We calculated mean nearest-neighbour distance and work function for 19 films with (0001) faces with PBE, running VASP. The values follow.

| crystal | crystal structure | film | mean nearest-neighbour distance (Å) | work function (eV) |
|---|---|---|---|---|
| GaP(0001) | R-3m | 19.3 Å | 2.323 | 4.6 |
| Co(0001) | P6_3/mmc | 4.0 Å | 2.391 | 5.0 |
| TaCo3(0001) | R-3m | 16.7 Å | 2.489 | 5.0 |
| NiIrRu(0001) | – | 13 Å, Ru at the surface | 2.557 | 5.3 |
| Ni3Sn(0001) | P6_3/mmc | 6.4 Å | 2.564 | 4.7 |
| FeRu(0001) | – | 9 Å, Fe at the surface | 2.576 | 4.4 |
| Tc(0001) | hcp | 13.2 Å | 2.606 | 4.6 |
| GaCu3(0001) | P6_3/mmc | 4.3 Å | 2.617 | 4.5 |
| Cu3Sn(0001) | – | 9 Å, Sn at the surface | 2.642 | 4.4 |
| HfPd3(0001) | P6_3/mmc | 20.9 Å | 2.767 | 4.8 |
| Al(0001) | – | 12 Å, Al at the surface | 2.854 | 4.1 |
| Te(0001) | P3_121 | 17.9 Å | 2.856 | 5.0 |
| Ag(0001) | hcp | 19.1 Å | 2.921 | 4.4 |
| Au(0001) | hcp | 21.9 Å | 2.922 | 5.2 |
| In2AgAu(0001) | – | 7 Å, In at the surface | 2.924 | 3.9 |
| LiHg3(0001) | P6_3/mmc | 12.0 Å | 3.049 | 3.8 |
| Mg3Cd(0001) | P6_3/mmc | 12.7 Å | 3.128 | 3.8 |
| In(0001) | – | 14 Å, In at the surface | 3.364 | 3.9 |
| Pb(0001) | hcp | 8.9 Å | 3.515 | 4.1 |

Broadly, work function falls as mean nearest-neighbour distance rises. An exception is Au(0001). Its mean nearest-neighbour distance, 2.922 Å, is larger than that of FeRu(0001), 2.576 Å, but its work function, 5.2 eV, is larger than the 4.4 eV of FeRu(0001). Mean nearest-neighbour distance ranges from 2.323 Å for GaP(0001) to 3.515 Å for Pb(0001). The mean nearest-neighbour distance hardly separates Al(0001) (2.854 Å) from Te(0001) (2.856 Å). Their work functions, 4.1 eV and 5.0 eV, are clearly apart.